# Results for crystals that contain fluorine: band gaps

We calculated band gaps for 8 crystals that contain fluorine with GLLB-SC in GPAW, and the results are collected in the table below. All structures used here come from an earlier relaxation with PBE. The mean atomic mass column is worked out from the formula and is not an output of the calculations.

| crystal | structure | band gap (eV) | mean atomic mass (u) |
|---|---|---|---|
| InOF | Fddd | 3.2 | 49.9 |
| SnF2 | fluorite | 5.5 | 52.2 |
| CdF2 | rutile | 5.9 | 50.1 |
| Y4As3F3 | P2/m | 0.9 | 63.7 |
| CsPbF3 | cubic perovskite | 5.5 | 79.4 |
| SbF3 | Fm-3m | 6.5 | 44.7 |
| MgZrF6 | Fm-3m | 11.3 | 28.7 |
| Na2BrF | Pmmn | 6.9 | 36.2 |

- The band gap is largest for MgZrF6, at 11.3 eV, and smallest for Y4As3F3, at 0.9 eV.
- In most cases a higher mean atomic mass goes along with a smaller band gap.
- SnF2 goes against this: its mean atomic mass is higher than that of InOF (52.2 u against 49.9 u), yet its band gap is larger (5.5 eV against 3.2 eV).